### Calculated change in volume per atom and distance to the site's neighbours for point defects in crystals that contain tungsten

The following table gives change in volume per atom and distance to the site's neighbours for 16 point defects in crystals that contain tungsten, as calculated by VASP 6.6.1 at the r2SCAN level.

\begin{tabular}{lrrrr}
\hline
crystal & crystal structure & defect & change in volume (\%) & mean distance to neighbours (Å) \\
\hline
WMoN2 & P3m1 & 25\% Sb & 4.2 & 2.3542 \\
NbW2MoSi8 & Cmmm & 12.5\% Ga & 1.8 & 2.6677 \\
WSnO5 & C2 & Al-doped, cell of 28 atoms & -2.6 & 1.9359 \\
AlWO4 & C2/m & 25\% Co & 1.9 & 2.0042 \\
WSi2 & P6\_222 & 16.7\% As & 3.7 & 2.6629 \\
WS3 & ReO3 type & V-doped, cell of 32 atoms & -0.7 & 2.3080 \\
TlW6O18 & P6mm & Nb-doped, cell of 25 atoms & 3.1 & 2.0069 \\
Hf2WMoO10 & Cm & Zr-doped, cell of 28 atoms & 0.2 & 2.1323 \\
WMo & CsCl type & 6.25\% Pb & 1.3 & 2.8470 \\
WMo3N4 & P-3m1 & Ti-doped, cell of 32 atoms & -0.4 & 2.1978 \\
W3Mo2P3C2 & P3m1 & 25\% Ta & 0.9 & 2.4192 \\
ZrW2 & cubic Laves & 25\% Sc & -0.3 & 3.1966 \\
GaW3 & Pm-3n & Pb-doped, cell of 32 atoms & 1.6 & 2.8686 \\
W4Mo3N7 & P-6m2 & 16.7\% Nb & 0.4 & 2.2257 \\
WSi3C4 & P3m1 & 16.7\% Al & 2.1 & 1.9905 \\
W2C & P-31m & 5.56\% Ti & -0.1 & 2.1147 \\
\hline
\end{tabular}

There is no evident relation between distance to the site's neighbours and change in volume per atom among these crystals. The 3 crystals that contain silicon have a mean change in volume per atom of 2.5 %. For the others, the mean is 0.7 %.